Table of band gap, electron affinity and ionisation energy for films that contain oxygen

This entry collects band gap, electron affinity and ionisation energy of 11 films that contain oxygen, each obtained with HSEsol in VASP. All crystal structures are those relaxed with PBEsol before the present runs.

```json
[
  {"crystal": "Al2O3(0001)", "crystal structure": "R-3c", "film": "4.3 Å", "band gap (eV)": 4.924, "electron affinity (eV)": 1.86, "ionisation energy (eV)": 6.78},
  {"crystal": "Sc2BiBrO4(101)", "crystal structure": "P4/mmm", "film": "7.2 Å", "band gap (eV)": 3.901, "electron affinity (eV)": 2.22, "ionisation energy (eV)": 6.12},
  {"crystal": "AlGaCu2O4(001)", "crystal structure": "Pnnm", "film": "5.8 Å", "band gap (eV)": 2.573, "electron affinity (eV)": 3.23, "ionisation energy (eV)": 5.80},
  {"crystal": "HfTiO4(010)", "crystal structure": "P2_12_12", "film": "5.1 Å", "band gap (eV)": 4.586, "electron affinity (eV)": 3.29, "ionisation energy (eV)": 7.87},
  {"crystal": "SiO2(100)", "crystal structure": "rutile", "film": "14.7 Å", "band gap (eV)": 6.479, "electron affinity (eV)": 3.51, "ionisation energy (eV)": 9.99},
  {"crystal": "Cu2O(111)", "crystal structure": "Pn-3m", "film": "9.8 Å", "band gap (eV)": 1.919, "electron affinity (eV)": 3.88, "ionisation energy (eV)": 5.80},
  {"crystal": "Ag2O(111)", "crystal structure": "Pn-3m", "film": "8.1 Å", "band gap (eV)": 1.558, "electron affinity (eV)": 4.27, "ionisation energy (eV)": 5.83},
  {"crystal": "Al2CO(11-20)", "crystal structure": "R3m", "film": "9.7 Å", "band gap (eV)": 0.903, "electron affinity (eV)": 4.54, "ionisation energy (eV)": 5.44},
  {"crystal": "Zn3CdO4(11-20)", "crystal structure": "P3m1", "film": "8.2 Å", "band gap (eV)": 2.406, "electron affinity (eV)": 4.60, "ionisation energy (eV)": 7.01},
  {"crystal": "SnSO(001)", "crystal structure": "P2_13", "film": "11.5 Å", "band gap (eV)": 1.951, "electron affinity (eV)": 5.06, "ionisation energy (eV)": 7.01},
  {"crystal": "SnO2(100)", "crystal structure": "rutile", "film": "9.5 Å", "band gap (eV)": 3.024, "electron affinity (eV)": 6.28, "ionisation energy (eV)": 9.31}
]
```

SiO2(100) has the largest band gap in the table (6.479 eV), and Al2CO(11-20) has the smallest band gap (0.903 eV). In general, the ionisation energy is higher where the band gap is larger. Compare Al2O3(0001) with SnO2(100): the band gap is 4.924 eV against 3.024 eV, while the ionisation energy is 6.78 eV against 9.31 eV, so the ionisation energy of Al2O3(0001) is lower despite its larger band gap. The same deviation occurs for Sc2BiBrO4(101) and Zn3CdO4(11-20). With a band gap of 3.901 eV against 2.406 eV, Sc2BiBrO4(101) has the larger band gap, while its ionisation energy (6.12 eV) is lower than that of Zn3CdO4(11-20) (7.01 eV).